For 7 films with (010) faces that contain bromine, we calculated the ionisation energy, minimum direct gap and electron affinity. The calculations used r2SCAN and were carried out in VASP. These calculations start from structures relaxed with PBEsol.

| crystal | crystal structure | film | ionisation energy (eV) | minimum direct gap (eV) | electron affinity (eV) |
|---|---|---|---|---|---|
| Si2Ge2Br(010) | – | 13 Å, H-capped, Br at the surface | 5.427 | 0.77 | 4.910 |
| InBr(010) | Cmcm | 12.1 Å | 4.371 | 1.67 | 3.057 |
| In2IBr(010) | Amm2 | 11.6 Å | 5.021 | 1.83 | 3.519 |
| Zr3Si3Br2N6F4(010) | – | 7 Å, Br at the surface | 6.041 | 3.26 | 2.857 |
| CsPbBr3(010) | Pnma | 9.1 Å | 6.149 | 3.64 | 2.520 |
| Sr2Ca2H7Br(010) | – | 14 Å, Br at the surface | 6.088 | 3.83 | 2.498 |
| Li4BrCl3(010) | C2/m | 7.3 Å | 6.910 | 5.65 | 1.256 |

In most cases, the crystals with the larger minimum direct gap show the smaller electron affinity. In2IBr(010) and InBr(010) break the pattern. The minimum direct gap of In2IBr(010), 1.83 eV, is larger than the 1.67 eV of InBr(010). Even so, its electron affinity is larger: 3.519 eV against 3.057 eV. At the top of the minimum direct gap scale sits Li4BrCl3(010), with 5.65 eV. At the bottom sits Si2Ge2Br(010), with 0.77 eV.